**Substitution energy and density of states near the Fermi level of point defects in crystals that contain tantalum**

Below are the substitution energy and density of states near the Fermi level of 9 point defects in crystals that contain tantalum. None of these numbers are measured. They come from PBE calculations done in the unnamed code.

| crystal | crystal structure | defect | substitution energy (eV) | DOS within 0.4 eV of the Fermi level (states/eV per atom) |
|---|---|---|---|---|
| TiTaAl2 | P2/m | Ge-doped, cell of 36 atoms | -0.17 | 0.9 |
| Ti2Ta2Si3Ge | Pm | Ga-doped, cell of 32 atoms | 0.00 | 0.6 |
| Ta6In5 | P6_3/mmc | Ag-doped, cell of 44 atoms | 0.91 | 0.6 |
| Ta2SiGe | Imm2 | Ga-doped, cell of 32 atoms | 0.32 | 0.4 |
| TaMoCN | P3m1 | W-doped, cell of 32 atoms | 0.47 | 0.3 |
| Ta3Nb2C5 | R-3m | Ti-doped, cell of 40 atoms | -0.84 | 0.3 |
| TaNb3AsP3 | Cm | O-doped, cell of 24 atoms | -0.02 | 0.3 |
| TaNbAsP | Imm2 | Sb-doped, cell of 36 atoms | 1.64 | 0.2 |
| TaSiC2 | P3m1 | N-doped, cell of 48 atoms | -0.90 | 0.2 |

In this table there is no clear relation between the density of states near the Fermi level and the substitution energy. Of all the entries, Sb-doped TaNbAsP comes out with the highest substitution energy (1.64 eV) and N-doped TaSiC2 with the lowest (-0.90 eV). The mean substitution energy is -0.42 eV for the 3 crystals that contain carbon and 0.45 eV for all the others.

The energies given are for neutral defects, taking the pure elements as the source and sink of atoms.